## Results for defect formation energy and maximum gap near the Fermi level of point defects in crystals that contain tin

Calculated values of the defect formation energy and maximum gap near the Fermi level are reported here for 15 point defects in crystals that contain tin. All calculations were carried out in VASP at the r2SCAN level.

| crystal | crystal structure | defect | defect formation energy (eV) | max. gap near the Fermi level (eV) |
|---|---|---|---|---|
| Ca3SnSe4 | Pmmm | Ca-on-Sn antisite, cell of 32 atoms | −3.901 | 1.6 |
| HgSnCO | R3m | C vacancy, cell of 63 atoms | 0.308 | 0.2 |
| Si7Ge4Sn | Cm | Sn-on-Si antisite (site 7 of 7), cell of 24 atoms | 0.373 | 0.4 |
| GeSn2Te2Se | P3m1 | Sn vacancy (next to 6 Te), cell of 23 atoms | 0.663 | 0.6 |
| CdCu2SnTe4 | I-42m | Cd vacancy, cell of 31 atoms | 1.679 | 0.2 |
| BeSnAsP | Cc | P vacancy, cell of 31 atoms | 2.145 | 0.5 |
| Sn4Se5S3 | Cm | Se-on-Sn antisite (next to 3 S and 3 Se), cell of 24 atoms | 2.297 | 0.7 |
| TiSn3SeS7 | Cm | Se-on-Sn antisite (next to 6 S), cell of 24 atoms | 2.373 | 0.7 |
| Si3SnC4 | P-43m | Sn-on-Si antisite, cell of 64 atoms | 2.393 | 1.9 |
| Si3Sn9O16 | C222 | Sn vacancy (site 2 of 3), cell of 27 atoms | 3.167 | 1.8 |
| Rb2Sn2O3 | R-3m | O vacancy, cell of 27 atoms | 4.287 | 0.7 |
| Ba2ZrSnO6 | P4/mmm | O vacancy (next to 2 Sn), cell of 29 atoms | 4.986 | 2.0 |
| Hf2SiSnO8 | Cmm2 | O vacancy (site 2 of 4), cell of 23 atoms | 5.189 | 3.0 |
| TiCd2SnO6 | R3 | Cd vacancy (site 1 of 2), cell of 39 atoms | 5.982 | 2.6 |
| Mg4SiSnO8 | F-43m | Mg vacancy, cell of 27 atoms | 9.339 | 2.9 |

- The highest defect formation energy in the table is found for the Mg vacancy in Mg4SiSnO8 (9.339 eV), the lowest for the Ca-on-Sn antisite in Ca3SnSe4 (−3.901 eV).
- A tendency is seen for the defect formation energy to rise with the maximum gap near the Fermi level: a larger maximum gap near the Fermi level mostly goes with a higher defect formation energy.
- Against the trend, a larger maximum gap near the Fermi level is found for the Ca-on-Sn antisite in Ca3SnSe4 than for the P vacancy in BeSnAsP (1.6 eV and 0.5 eV), whereas the defect formation energy of the Ca-on-Sn antisite in Ca3SnSe4 is lower: −3.901 eV, compared with 2.145 eV.
- Among the crystals, 7 contain oxygen. Their mean defect formation energy is 4.751 eV, against 1.003 eV for the remainder.

Neutral defects are considered throughout, with energies referred to the pure elements as the source and sink of the exchanged atoms.